Outward shift of the neighbours and maximum shift of a host atom of nitrogen vacancies in crystals that contain nitrogen

For 18 nitrogen vacancies in crystals that contain nitrogen, the outward shift of the neighbours and maximum shift of a host atom were calculated with SevenNet-l3i5 using SevenNet, and the results are collected in the table below.

| crystal | crystal structure | defect | mean outward shift of neighbours (Å) | max. shift of a host atom (Å) |
|---|---|---|---|---|
| Hf3TiN4 | Pm-3m | N vacancy (next to 4 Hf and 2 Ti), cell of 31 atoms | -0.02 | 0.05 |
| NbIn3N4 | Pm-3m | N vacancy (next to 6 In), cell of 31 atoms | -0.11 | 0.41 |
| LiGe2N3 | Cmc2_1 | N vacancy (3-fold site), cell of 35 atoms | -0.18 | 0.20 |
| Ge2SiN4 | Cc | N vacancy (site 2 of 4), cell of 27 atoms | -0.14 | 0.26 |
| ZrN | rock salt | N vacancy, cell of 31 atoms | 0.01 | 0.01 |
| GaAlN2 | P-4m2 | N vacancy, cell of 31 atoms | -0.10 | 0.25 |
| AlB5N6 | P31m | N vacancy (site 3 of 3), cell of 35 atoms | 0.09 | 0.50 |
| LiRuN | P6_3mc | N vacancy, +1.6% biaxial strain in the (0001) plane, cell of 23 atoms | -0.15 | 0.19 |
| AlBN2 | Cm | N vacancy (site 3 of 4), −0.5% biaxial strain in the (001) plane, cell of 31 atoms | 0.13 | 0.72 |
| Zr3SiGe2N8 | Imm2 | N vacancy (next to 1 Ge and 3 Zr), cell of 27 atoms | 0.01 | 0.65 |
| Ga5InN6 | P3m1 | N vacancy (site 2 of 6), cell of 35 atoms | -0.08 | 0.18 |
| ZrHfN2 | P-3m1 | N vacancy (next to 6 Zr), cell of 31 atoms | 0.02 | 0.03 |
| NaCNO | R3m | N vacancy, cell of 31 atoms | -0.53 | 0.60 |
| Al2GaN3 | P3m1 | N vacancy (next to 1 Al and 3 Ga), cell of 23 atoms | -0.13 | 0.19 |
| Sc4AlIn2N7 | R3m | N vacancy (site 4 of 7), cell of 41 atoms | 0.14 | 0.15 |
| Zr2Hf2C3N | R-3m | N vacancy, cell of 31 atoms | 0.04 | 0.04 |
| Hf2TiCN2 | I4/mmm | N vacancy, cell of 29 atoms | 0.03 | 0.12 |
| W2Mo3N5 | P-6m2 | N vacancy (next to 6 Mo), cell of 39 atoms | -0.06 | 0.19 |

Within this set, knowing the outward shift of the neighbours of a crystal says little about its maximum shift of a host atom. Of the crystals listed, the N vacancy in Sc4AlIn2N7 has the largest outward shift of the neighbours, at 0.14 Å, and the N vacancy in NaCNO the smallest outward shift of the neighbours, at -0.53 Å.